**Table of formation energy, density and mean nearest-neighbour distance for a set of crystals of space group C2/m that contain sulfur**

For 12 crystals of space group C2/m that contain sulfur, the formation energy, density and mean nearest-neighbour distance have been calculated with PET-OMat-S, using UPET. The results are collected in the table below.

| crystal | formation energy (eV/atom) | density (g/cm³) | mean nearest-neighbour distance (Å) |
|---|---|---|---|
| Sn4TeSe2S | -0.3830 | 5.83 | 3.01 |
| Sn2TeS | -0.3279 | 5.72 | 2.91 |
| SrAg2SnS4 | -0.6329 | 5.10 | 2.68 |
| Sc2S3 | -1.9199 | 2.88 | 2.56 |
| CaTi2S4 | -1.5769 | 3.06 | 2.51 |
| CsCu3S2 | -0.4636 | 5.41 | 2.48 |
| MnPtS2 | -0.3694 | 7.20 | 2.39 |
| Ti2NiS4 | -1.1434 | 4.18 | 2.38 |
| V2NiS4 | -0.8168 | 4.65 | 2.33 |
| KPS3 | -0.6876 | 1.90 | 2.29 |
| NaPS3 | -0.5931 | 1.98 | 2.20 |
| LiPS3 | -0.5881 | 2.04 | 2.14 |

Of the crystals in the table, Sn4TeSe2S has the largest mean nearest-neighbour distance, at 3.01 Å, and LiPS3 the smallest, at 2.14 Å. Crystals with a larger mean nearest-neighbour distance tend to have a higher density as well, although the relation is not strict. The comparison of SrAg2SnS4 with MnPtS2 runs against this tendency. Although the mean nearest-neighbour distance of SrAg2SnS4 is larger, at 2.68 Å compared with 2.39 Å, its density of 5.10 g/cm³ is lower than the 7.20 g/cm³ of MnPtS2. For MnPtS2 and Ti2NiS4, the mean nearest-neighbour distances agree closely, at 2.39 Å and 2.38 Å, whereas the densities, 7.20 g/cm³ and 4.18 g/cm³, are clearly distinct. The mean nearest-neighbour distance increases steadily along the series LiPS3 2.14 Å, NaPS3 2.20 Å, KPS3 2.29 Å, in which one element is replaced by the next heavier member of its group.